## Results for films that contain copper: density of states near the Fermi level and work function

Calculations with LDA in GPAW 26.7.0 give the density of states near the Fermi level and work function for each of the 14 films that contain copper in the table. The structures used here come from an earlier relaxation with PBEsol.

| crystal | crystal structure | film | DOS within 0.2 eV of the Fermi level (states/eV per atom) | work function (eV) |
|---|---|---|---|---|
| TiCoCu(001) | – | 9 Å, Co at the surface | 1.02 | 4.5 |
| CoCu(100) | C2/m | 16.2 Å | 0.94 | 5.2 |
| CoCuSn2(11-20) | P-3m1 | 8.0 Å | 0.78 | 4.5 |
| MgCuSe2(100) | Pmn2_1 | 8.0 Å | 0.56 | 6.0 |
| BaCu2BiAs(101) | – | 8 Å, Bi at the surface | 0.52 | 4.7 |
| BaCu2As2(101) | – | 8 Å, As at the surface | 0.48 | 4.6 |
| CuAuSb(010) | Pmm2 | 6.3 Å | 0.45 | 4.7 |
| InCu6Sn(0001) | – | 8 Å, In at the surface | 0.44 | 4.9 |
| Al3Cu(010) | C2/m | 5.6 Å | 0.40 | 4.5 |
| Al2Cu(101) | I4/mcm | 11.3 Å | 0.38 | 4.7 |
| Cu6SnSb(0001) | – | 8 Å, Sb at the surface | 0.37 | 4.7 |
| BaCu2AsP(101) | – | 8 Å, P at the surface | 0.36 | 4.5 |
| Cu3Pt(010) | C2/m | 8.1 Å | 0.33 | 5.0 |
| AlCuAg(100) | C2/m | 13.1 Å | 0.32 | 4.7 |

In this table, the density of states near the Fermi level and the work function show no clear relation to each other. The highest density of states near the Fermi level belongs to TiCoCu(001), at 1.02 states/eV per atom. The lowest density of states near the Fermi level belongs to AlCuAg(100), at 0.32 states/eV per atom.